### Table: maximum atomic spin moment and gap between filled and empty levels of point defects in crystals that contain antimony

For 10 point defects in crystals that contain antimony, the table lists maximum atomic spin moment and gap between filled and empty levels. These are calculated values, obtained with PBEsol in GPAW 26.7.0.

| crystal | crystal structure | defect | max. spin moment of an atom (μB) | gap between filled and empty levels (eV) |
|---|---|---|---|---|
| B3SbAs2 | P3m1 | As vacancy (site 1 of 2), cell of 23 atoms | 0.124 | 0.576 |
| CsMnSb | P4/nmm | Bi-doped, cell of 24 atoms | 3.693 | 0.571 |
| Sr2SbCl | P3m1 | Sb vacancy, cell of 35 atoms | 0.013 | 0.179 |
| Sb2S3 | – | Sb-on-S antisite (2-fold site), sheet, cell of 30 atoms | 0.183 | 0.158 |
| K3SbSe4 | R3c | Cl-doped, cell of 32 atoms | 0.128 | 0.058 |
| BSb | – | Ge-doped, sheet, cell of 32 atoms | 0.057 | 0.057 |
| K3Ca2SbO6 | Fddd | Ca vacancy, cell of 23 atoms | 0.181 | 0.000 |
| K3SbTe4 | I-43m | As-doped, cell of 32 atoms | 0.253 | 0.000 |
| Sb2Te2Se | – | Sb vacancy, sheet, cell of 34 atoms | 0.045 | 0.000 |
| Al4InSb5 | R3m | Al vacancy (site 3 of 4), cell of 29 atoms | 0.079 | 0.000 |

The maximum atomic spin moment and the gap between filled and empty levels seem to vary quite independently of each other in these crystals. The mean gap between filled and empty levels is 0.019 eV for the 3 crystals that contain potassium and 0.220 eV for all the others.